Using Quantum ESPRESSO with PBEsol, we computed the maximum zone-centre phonon frequency without LO shift, density of states near the Fermi level and formation energy of 19 crystals of space group P4/mmm. The table gives the values.

| crystal | max. phonon at Γ, no LO shift (cm⁻¹) | DOS within 0.2 eV of the Fermi level (states/eV per atom) | formation energy (eV/atom) |
|---|---|---|---|
| Cd3BN3 | 1671.84 | 0.081 | 0.159 |
| MgAlHC | 896.62 | 0.112 | 0.103 |
| ZrHfC2 | 563.79 | 0.141 | −0.975 |
| Li2AlPTe | 439.96 | 0.188 | −0.525 |
| Al2NiCu | 363.79 | 0.225 | −0.454 |
| Zr2CN | 522.86 | 0.250 | −1.499 |
| Ti2CN | 610.85 | 0.307 | −1.480 |
| Zn3Ni2Cu | 260.09 | 0.355 | −0.209 |
| Al5Ni | 314.96 | 0.384 | −0.210 |
| InAu2Pd | 164.58 | 0.422 | −0.300 |
| Al4Co2NiPt | 388.16 | 0.433 | −0.683 |
| LiLaIn6 | 220.02 | 0.494 | −0.323 |
| TiMo3 | 304.51 | 0.762 | −0.115 |
| Zr2ZnPd | 206.39 | 0.820 | −0.452 |
| FeCoO2 | 430.91 | 0.847 | −0.743 |
| Ti2GaCu | 256.16 | 0.864 | −0.320 |
| Co3Cu | 271.98 | 1.071 | 0.101 |
| TiNbRu6 | 235.52 | 1.206 | −0.150 |
| V2FeRu | 302.06 | 1.241 | −0.201 |

The maximum zone-centre phonon frequency without LO shift ranged from 164.58 cm⁻¹ for InAu2Pd to 1671.84 cm⁻¹ for Cd3BN3. Crystals with a higher maximum zone-centre phonon frequency without LO shift mostly had a lower density of states near the Fermi level, though not in every case. FeCoO2 and Zn3Ni2Cu went against the tendency. The maximum zone-centre phonon frequency without LO shift was higher for FeCoO2 (430.91 cm⁻¹) than for Zn3Ni2Cu (260.09 cm⁻¹), while the density of states near the Fermi level of FeCoO2 (0.847 states/eV per atom) was higher than that of Zn3Ni2Cu (0.355 states/eV per atom). The 3 crystals that contain nitrogen had a mean maximum zone-centre phonon frequency without LO shift of 935.18 cm⁻¹, the others one of 351.22 cm⁻¹. A similar maximum zone-centre phonon frequency without LO shift did not mean a similar density of states near the Fermi level: TiMo3 had 304.51 cm⁻¹ and 0.762 states/eV per atom, V2FeRu had 302.06 cm⁻¹ and 1.241 states/eV per atom.